Below you will find mean nearest-neighbour distance and transverse speed of sound of 18 crystals of four elements. The numbers come from PET-MAD-S 1.6 calculations run in UPET 0.3.1. Keep in mind that the mean atomic mass is taken from the formula rather than calculated. These results say nothing about whether each crystal can be made. A few of them exist only on paper.

```json
[
  {"crystal": "Ti2Nb2C3N (I4/mmm)", "mean nearest-neighbour distance (Å)": 2.18, "transverse speed of sound (km/s)": 5.266, "mean atomic mass (u)": 41},
  {"crystal": "ZrHfTi2N4 (Pmm2)", "mean nearest-neighbour distance (Å)": 2.18, "transverse speed of sound (km/s)": 4.694, "mean atomic mass (u)": 53},
  {"crystal": "ZrTi2WC4 (I-4m2)", "mean nearest-neighbour distance (Å)": 2.19, "transverse speed of sound (km/s)": 4.577, "mean atomic mass (u)": 52},
  {"crystal": "Al4GaP4N (Imm2)", "mean nearest-neighbour distance (Å)": 2.19, "transverse speed of sound (km/s)": 4.428, "mean atomic mass (u)": 32},
  {"crystal": "ZrHfVN3 (P-3m1)", "mean nearest-neighbour distance (Å)": 2.19, "transverse speed of sound (km/s)": 3.849, "mean atomic mass (u)": 60},
  {"crystal": "Ti2TaNbN4 (Cmmm)", "mean nearest-neighbour distance (Å)": 2.15, "transverse speed of sound (km/s)": 3.694, "mean atomic mass (u)": 53},
  {"crystal": "Mg3AlBS6 (Pmn2_1)", "mean nearest-neighbour distance (Å)": 2.16, "transverse speed of sound (km/s)": 3.333, "mean atomic mass (u)": 28},
  {"crystal": "TiW2MoGe8 (Pm)", "mean nearest-neighbour distance (Å)": 2.60, "transverse speed of sound (km/s)": 3.248, "mean atomic mass (u)": 91},
  {"crystal": "LuAgSb4O12 (P-1)", "mean nearest-neighbour distance (Å)": 1.97, "transverse speed of sound (km/s)": 2.781, "mean atomic mass (u)": 53},
  {"crystal": "TiIr4RuW2 (Pmm2)", "mean nearest-neighbour distance (Å)": 2.68, "transverse speed of sound (km/s)": 2.577, "mean atomic mass (u)": 161},
  {"crystal": "GaIn4As3P2 (Imm2)", "mean nearest-neighbour distance (Å)": 2.55, "transverse speed of sound (km/s)": 2.396, "mean atomic mass (u)": 82},
  {"crystal": "Ga3In3SbAs5 (Cm)", "mean nearest-neighbour distance (Å)": 2.54, "transverse speed of sound (km/s)": 2.367, "mean atomic mass (u)": 87},
  {"crystal": "NaScAg2As2 (P-62m)", "mean nearest-neighbour distance (Å)": 2.75, "transverse speed of sound (km/s)": 2.231, "mean atomic mass (u)": 72},
  {"crystal": "Nb3AgPtW3 (Pmmm)", "mean nearest-neighbour distance (Å)": 2.77, "transverse speed of sound (km/s)": 2.179, "mean atomic mass (u)": 142},
  {"crystal": "Mg3CdTe3Se (Pmm2)", "mean nearest-neighbour distance (Å)": 2.70, "transverse speed of sound (km/s)": 1.804, "mean atomic mass (u)": 81},
  {"crystal": "Li2AlInTe4 (I-4)", "mean nearest-neighbour distance (Å)": 2.68, "transverse speed of sound (km/s)": 1.698, "mean atomic mass (u)": 83},
  {"crystal": "TaNbTl6Se8 (P-43m)", "mean nearest-neighbour distance (Å)": 2.72, "transverse speed of sound (km/s)": 0.925, "mean atomic mass (u)": 133},
  {"crystal": "Cs4Hg2TeS3 (Pm)", "mean nearest-neighbour distance (Å)": 2.86, "transverse speed of sound (km/s)": 0.884, "mean atomic mass (u)": 116}
]
```

In most cases a higher transverse speed of sound goes along with a smaller mean nearest-neighbour distance. ZrTi2WC4 goes against this: its transverse speed of sound is higher than that of LuAgSb4O12 (4.577 km/s against 2.781 km/s), yet its mean nearest-neighbour distance is larger (2.19 Å against 1.97 Å). Another exception is Al4GaP4N compared with Mg3AlBS6. Al4GaP4N has the higher transverse speed of sound (4.428 km/s against 3.333 km/s), yet its mean nearest-neighbour distance of 2.19 Å is larger than the 2.16 Å of Mg3AlBS6. The transverse speed of sound is highest for Ti2Nb2C3N, at 5.266 km/s, and lowest for Cs4Hg2TeS3, at 0.884 km/s.